# Calculated minimum direct gap, ionisation energy and electron affinity of films that contain phosphorus

The following table holds calculated values of the minimum direct gap, ionisation energy and electron affinity for 12 films that contain phosphorus. The calculations were done with PW91 in SIESTA. Before these calculations, the structures were relaxed with PBEsol.

| crystal | crystal structure | film | minimum direct gap (eV) | ionisation energy (eV) | electron affinity (eV) |
|---|---|---|---|---|---|
| K4ZnAsP(11-20) | R3m | 5.6 Å | 0.977 | 1.6 | 0.6 |
| B2PN(11-20) | R3m | 8.7 Å | 0.975 | 4.8 | 4.6 |
| In2SbP(11-20) | P3m1 | 6.6 Å | 1.077 | 4.9 | 4.2 |
| AlGa2P2N(100) | Imm2 | 3.6 Å | 1.125 | 5.1 | 4.0 |
| AlIn2P3(100) | I-4m2 | 8.1 Å | 1.777 | 5.2 | 3.9 |
| Ga2In2As3P(010) | Cm | 4.1 Å | 1.885 | 5.2 | 3.5 |
| AlGa2AsP2(11-20) | P3m1 | 7.8 Å | 1.488 | 5.2 | 4.1 |
| AlInP2(11-20) | R3m | 6.0 Å | 0.587 | 5.4 | 4.8 |
| Li3PS4(100) | I-42m | 11.1 Å | 2.384 | 5.5 | 3.1 |
| Al2PN(11-20) | P3m1 | 3.5 Å | 2.683 | 5.7 | 3.0 |
| Si4PN3O2(110) | – | 9 Å, P at the surface | 1.922 | 5.7 | 3.8 |
| Pb2P2S7(001) | C2 | 7.3 Å | 2.220 | 5.8 | 3.7 |

The minimum direct gap is largest for Al2PN(11-20) (2.683 eV) and smallest for AlInP2(11-20) (0.587 eV). A tendency can be seen for the ionisation energy to be higher where the minimum direct gap is larger. An exception is seen with AlGa2P2N(100) and AlInP2(11-20): AlGa2P2N(100) has the larger minimum direct gap (1.125 eV against 0.587 eV), yet its ionisation energy (5.1 eV) is lower than that of AlInP2(11-20) (5.4 eV). For K4ZnAsP(11-20) and B2PN(11-20), the minimum direct gap is nearly the same, 0.977 eV against 0.975 eV. Their ionisation energies, however, are clearly different, 1.6 eV against 4.8 eV.